For 9 crystals of space group P4/mmm, we calculated the density and volume per atom using r2SCAN as implemented in VASP, and the results are collected here. The mean atomic mass is not a calculated result but follows directly from the formula.

| crystal | mean atomic mass (u) | density (g/cm³) | volume per atom (Å³) |
|---|---|---|---|
| YBiCl6 | 63.8 | 2.80 | 37.906 |
| CaGe2Sn | 76.0 | 5.67 | 22.258 |
| BaCaF4 | 42.2 | 4.25 | 16.483 |
| YAlF6 | 28.7 | 2.97 | 16.062 |
| Zr3SnPb2O9 | 63.4 | 7.32 | 14.373 |
| CuRuSi2 | 55.2 | 7.23 | 12.680 |
| V3Cr5 | 51.6 | 7.21 | 11.892 |
| HfNb2N3 | 67.7 | 10.22 | 11.003 |
| Ga5InN6 | 45.6 | 7.53 | 10.059 |

At the two ends of the volume per atom range sit YBiCl6, with 37.906 Å³, and Ga5InN6, with 10.059 Å³. The volume per atom and the density broadly move in opposite directions: where the volume per atom is larger, the density is mostly lower.

An exception appears for CaGe2Sn and YAlF6, where CaGe2Sn has the larger volume per atom (22.258 Å³ against 16.062 Å³) but a higher density (5.67 g/cm³ against 2.97 g/cm³). Comparing CaGe2Sn and YAlF6, the larger volume per atom of CaGe2Sn is more than offset by its heavier atoms: the mean atomic mass is 76.0 u against 28.7 u. This is why CaGe2Sn is denser.